Table of density of states near the Fermi level and volume per atom for crystals of three elements

The table lists the density of states near the Fermi level and volume per atom of 8 crystals of three elements. All values were calculated with PBEsol in Quantum ESPRESSO.

| crystal | structure | DOS within 0.2 eV of the Fermi level (states/eV per atom) | volume per atom (Å³) |
|---|---|---|---|
| ZrRu2N3 | P-3m1 | 0.6 | 10.06 |
| BiSbO4 | P-4m2 | 0.3 | 12.74 |
| Ni3Pd2Pt3 | P4mm | 1.6 | 13.29 |
| AgAuO2 | P-3m1 | 0.6 | 13.40 |
| Al3CuRu | I4mm | 0.3 | 13.47 |
| TiPtSi2 | Pmn2_1 | 0.4 | 14.14 |
| Ti2AgPt | P4/mmm | 1.2 | 15.65 |
| LaZnNi | P-62m | 0.7 | 18.94 |

Among these crystals, the volume per atom is largest for LaZnNi (18.94 Å³). It is smallest for ZrRu2N3 (10.06 Å³). In this table, the density of states near the Fermi level and the volume per atom show no clear relation.